This table holds calculated maximum gap near the Fermi level and defect formation energy for 15 oxygen vacancies. The method was PBEsol, run in VASP.

| crystal | crystal structure | defect | max. gap near the Fermi level (eV) | defect formation energy (eV) |
|---|---|---|---|---|
| Mg4ZnO5 | C2/m | O vacancy (next to 6 Mg), cell of 29 atoms | 2.1 | 6.845 |
| Si3GeO8 | Cmmm | O vacancy (site 2 of 3), cell of 23 atoms | 3.0 | 5.396 |
| WMoO6 | P4mm | O vacancy (next to 1 W), cell of 31 atoms | 0.4 | 3.341 |
| ScZnAlO4 | R3m | O vacancy (next to 1 Al and 3 Zn), −3% biaxial strain in the (0001) plane, cell of 27 atoms | 2.7 | 3.896 |
| HfSiGeSnO8 | I-4m2 | O vacancy (3-fold site), cell of 23 atoms | 1.1 | 3.518 |
| Li4GeO4 | Cmcm | O vacancy (site 2 of 2), cell of 35 atoms | 3.1 | 4.590 |
| ScAsO4 | I4_1/amd | O vacancy, cell of 35 atoms | 2.9 | 2.285 |
| Zn2AlGa3O8 | R-3m | O vacancy (next to 1 Al, 2 Ga and 1 Zn), cell of 27 atoms | 1.6 | 5.203 |
| ZnHgSeSO8 | Pm | O vacancy (site 6 of 6), cell of 23 atoms | 1.8 | 0.989 |
| SrMoSnO6 | P312 | O vacancy, cell of 26 atoms | 1.4 | 3.917 |
| ScGaCu2O4 | P-3m1 | O vacancy (next to 1 Cu), cell of 31 atoms | 0.8 | 5.566 |
| Al4Bi2O9 | Pbam | O vacancy (site 1 of 4), cell of 29 atoms | 1.3 | 4.795 |
| SiCO4 | P2 | O vacancy (site 2 of 6), cell of 35 atoms | 5.0 | 4.480 |
| ZrHfTi2O8 | Pm | O vacancy (site 1 of 8), cell of 23 atoms | 2.5 | 5.030 |
| SrLaGaO4 | I4mm | O vacancy (next to 2 Ga), cell of 34 atoms | 1.6 | 4.976 |

The O vacancy in SiCO4 has the largest maximum gap near the Fermi level in the table, at 5.0 eV. The O vacancy in WMoO6 has the smallest, at 0.4 eV. Knowing the defect formation energy of a crystal in this table says little about its maximum gap near the Fermi level.

Each defect is neutral. Its energy assumes that atoms go to or come from the pure elements.